# Cobalt vacancies: outward shift of the neighbours and maximum shift of a host atom

The table lists the outward shift of the neighbours and maximum shift of a host atom of 13 cobalt vacancies, calculated with PBE in VASP 6.6.1.

```
crystal	crystal structure	defect	mean outward shift of neighbours (Å)	max. shift of a host atom (Å)
KCoO2	I-42d	Co vacancy, cell of 31 atoms	0.3	0.426
MnCoF4	Cmm2	Co vacancy, cell of 23 atoms	0.3	0.345
Cd3CoS4	Amm2	Co vacancy, cell of 31 atoms	0.3	0.524
CoCO3	R-3c	Co vacancy, cell of 39 atoms	0.2	0.232
Sr2LiCoN2	P4_2/mnm	Co vacancy, cell of 23 atoms	0.2	0.164
BeCo2O3	Imm2	Co vacancy, cell of 29 atoms	0.1	0.166
Co3O4	Fd-3m	Co vacancy (4-fold site), cell of 27 atoms	0.1	0.080
TaNbCo6	P4/mmm	Co vacancy (next to 8 Co and 4 Nb), cell of 31 atoms	0.0	0.068
TaCo6Mo	P4/mmm	Co vacancy (next to 8 Co and 4 Mo), cell of 31 atoms	0.0	0.059
Al3Co	P4/mmm	Co vacancy, cell of 31 atoms	0.0	0.130
BeCo	CsCl type	Co vacancy, cell of 31 atoms	0.0	0.037
CoGe	P2_13	Co vacancy, cell of 31 atoms	0.0	0.099
YGa5Co	P4/mmm	Co vacancy, cell of 27 atoms	-0.1	0.054
```

The outward shift of the neighbours mostly rises with the maximum shift of a host atom: a larger maximum shift of a host atom tends to mean a larger outward shift of the neighbours. The Co vacancy in Al3Co and the Co vacancy in Co3O4 run against this: the Co vacancy in Al3Co has the larger maximum shift of a host atom (0.130 Å against 0.080 Å), yet its outward shift of the neighbours is smaller (0.0 Å against 0.1 Å). The maximum shift of a host atom ranges from 0.037 Å for the Co vacancy in BeCo to 0.524 Å for the Co vacancy in Cd3CoS4.